**Computed values for crystals of four elements: elastic constant C33, longitudinal speed of sound, transverse speed of sound and Poisson's ratio**

The table below covers 6 crystals of four elements. For each one it gives the elastic constant C33, longitudinal speed of sound, transverse speed of sound and Poisson's ratio as I computed them with AM05 in VASP. These results don't settle whether each crystal can be made, and some of them are purely hypothetical.

```
crystal,structure,C33 (GPa),longitudinal speed of sound (km/s),transverse speed of sound (km/s),Poisson's ratio
Cd2PbSe2S,P-3m1,98.1,3.713,1.9,0.317
Mg2AlCuSe4,I-42m,76.9,4.583,2.3,0.338
Ca3Ag3AsP2,P-62m,133.4,4.981,2.9,0.242
GaInCu2O4,P-3m1,405.7,5.626,2.6,0.360
Sr2TiPbO6,P4/mmm,296.3,6.344,3.6,0.268
ScGaCu2O4,P-3m1,432.7,6.356,3.1,0.349
```

The elastic constant C33 ranges from 76.9 GPa for Mg2AlCuSe4 up to 432.7 GPa for ScGaCu2O4. The longitudinal speed of sound and the elastic constant C33 follow each other fairly well: a higher longitudinal speed of sound mostly means a higher elastic constant C33, with some exceptions.

I'd point to Mg2AlCuSe4 and Cd2PbSe2S as one exception. The longitudinal speed of sound is 4.583 km/s for Mg2AlCuSe4 and 3.713 km/s for Cd2PbSe2S, while the elastic constant C33 is 76.9 GPa for Mg2AlCuSe4 and 98.1 GPa for Cd2PbSe2S, so the elastic constant C33 of Mg2AlCuSe4 is lower despite its higher longitudinal speed of sound. Taking only the 3 crystals that contain oxygen, the average elastic constant C33 is 378.2 GPa. The remaining crystals average 102.8 GPa.